## Crystals with the cubic perovskite structure that contain oxygen, with lattice parameter a, Debye temperature and bulk modulus

For each of 13 crystals with the cubic perovskite structure that contain oxygen, lattice parameter a, Debye temperature and bulk modulus are given. These were obtained with PBEsol, run in CP2K 2026.2.

```json
[
  {"crystal": "SrSiO3", "a (Å)": 3.678, "elastic Debye temperature (K)": 819.2, "bulk modulus (GPa)": 211.4},
  {"crystal": "BaSiO3", "a (Å)": 3.817, "elastic Debye temperature (K)": 685.2, "bulk modulus (GPa)": 190.7},
  {"crystal": "SrGeO3", "a (Å)": 3.853, "elastic Debye temperature (K)": 653.2, "bulk modulus (GPa)": 157.2},
  {"crystal": "BaGeO3", "a (Å)": 3.946, "elastic Debye temperature (K)": 574.4, "bulk modulus (GPa)": 145.9},
  {"crystal": "BaZrO3", "a (Å)": 4.209, "elastic Debye temperature (K)": 541.3, "bulk modulus (GPa)": 160.9},
  {"crystal": "SrMoO3", "a (Å)": 3.976, "elastic Debye temperature (K)": 534.0, "bulk modulus (GPa)": 199.0},
  {"crystal": "BaNbO3", "a (Å)": 4.103, "elastic Debye temperature (K)": 529.6, "bulk modulus (GPa)": 183.3},
  {"crystal": "SrSnO3", "a (Å)": 4.115, "elastic Debye temperature (K)": 526.4, "bulk modulus (GPa)": 135.3},
  {"crystal": "BaMoO3", "a (Å)": 4.045, "elastic Debye temperature (K)": 521.9, "bulk modulus (GPa)": 194.0},
  {"crystal": "PbZrO3", "a (Å)": 4.170, "elastic Debye temperature (K)": 444.3, "bulk modulus (GPa)": 169.1},
  {"crystal": "HfPbO3", "a (Å)": 4.115, "elastic Debye temperature (K)": 421.3, "bulk modulus (GPa)": 180.5},
  {"crystal": "SrPbO3", "a (Å)": 4.300, "elastic Debye temperature (K)": 389.2, "bulk modulus (GPa)": 102.7},
  {"crystal": "BaIrO3", "a (Å)": 4.025, "elastic Debye temperature (K)": 378.6, "bulk modulus (GPa)": 179.5}
]
```

A larger lattice parameter a mostly goes with a lower Debye temperature here. Against this trend, the Debye temperature of BaZrO3 (541.3 K) is higher than that of BaIrO3 (378.6 K), even though the lattice parameter a of BaZrO3 (4.209 Å) is larger than that of BaIrO3 (4.025 Å). The Debye temperature ranges from 378.6 K for BaIrO3 to 819.2 K for SrSiO3.